### Calculation results for crystals that contain niobium, transverse speed of sound, elastic constant C12 and mean nearest-neighbour distance

Calculations with PET-OMat-S in UPET gave the transverse speed of sound, elastic constant C12 and mean nearest-neighbour distance of 7 crystals that contain niobium. These values are collected in the table.

```
crystal             transverse speed of sound (km/s)  C12 (GPa)  mean nearest-neighbour distance (Å)
TaNbCo4 (R-3m)                                  3.21      134.9                                2.510
Ta2Nb (P-3m1)                                   1.48      162.9                                2.845
TiTa2Nb2WN6 (P-6)                               3.85      211.9                                2.074
NbV2W (Heusler)                                 1.51      164.2                                2.706
NbRu3 (Cu3Au type)                              3.22      200.5                                2.758
Sr2TiNbO6 (P4/mmm)                              4.16       90.7                                2.151
TaNbRu2 (P4mm)                                  2.34      141.5                                2.711
```

Crystals with a higher transverse speed of sound mostly have a smaller mean nearest-neighbour distance. NbRu3 and NbV2W break the tendency. With 3.22 km/s, the transverse speed of sound of NbRu3 is higher than the 1.51 km/s of NbV2W. Its mean nearest-neighbour distance, 2.758 Å, is larger than the 2.706 Å of NbV2W. The transverse speed of sound is highest for Sr2TiNbO6 and lowest for Ta2Nb. The values are 4.16 km/s and 1.48 km/s.